Results for antimony-doped crystals that contain carbon, change in volume per atom, distance to the site's neighbours and substitution energy

For 7 antimony-doped crystals that contain carbon, the change in volume per atom, distance to the site's neighbours and substitution energy were computed with PBE in Quantum ESPRESSO 7.5. The table shows them.

\begin{tabular}{lrrrrr}
\hline
crystal & crystal structure & defect & change in volume (\%) & mean distance to neighbours (Å) & substitution energy (eV) \\
\hline
Ge3C & P-3m1 & Sb-doped, cell of 32 atoms & 2.40 & 2.567 & 1.4 \\
Ti4GeC3 & P-43m & Sb-doped, cell of 32 atoms & 1.57 & 2.580 & 0.0 \\
Si6Ge5C & P3m1 & Sb-doped, cell of 36 atoms & 1.55 & 2.571 & 1.0 \\
NbMoCN & P3m1 & Sb-doped, cell of 36 atoms & 1.49 & 2.444 & 5.4 \\
Si6GeC & R3 & Sb-doped, cell of 32 atoms & 1.21 & 2.469 & 1.2 \\
SiSnC2 & P3m1 & Sb-doped, cell of 32 atoms & -0.11 & 2.106 & 1.6 \\
BaCd2TeC & P3m1 & Sb-doped, cell of 30 atoms & -0.46 & 3.200 & 1.3 \\
\hline
\end{tabular}

The distance to the site's neighbours ranges from 2.106 Å for Sb-doped SiSnC2 to 3.200 Å for Sb-doped BaCd2TeC. There is a tendency for the distance to the site's neighbours to be smaller in crystals whose substitution energy is higher. An exception is Sb-doped BaCd2TeC: its substitution energy is higher than that of Sb-doped Si6Ge5C (1.3 eV against 1.0 eV), yet its distance to the site's neighbours is larger (3.200 Å against 2.571 Å). Of the crystals, 3 contain silicon. Their mean distance to the site's neighbours is 2.382 Å, that of the others 2.698 Å.

These are neutral defects. The reference for the exchanged atoms is the pure elements.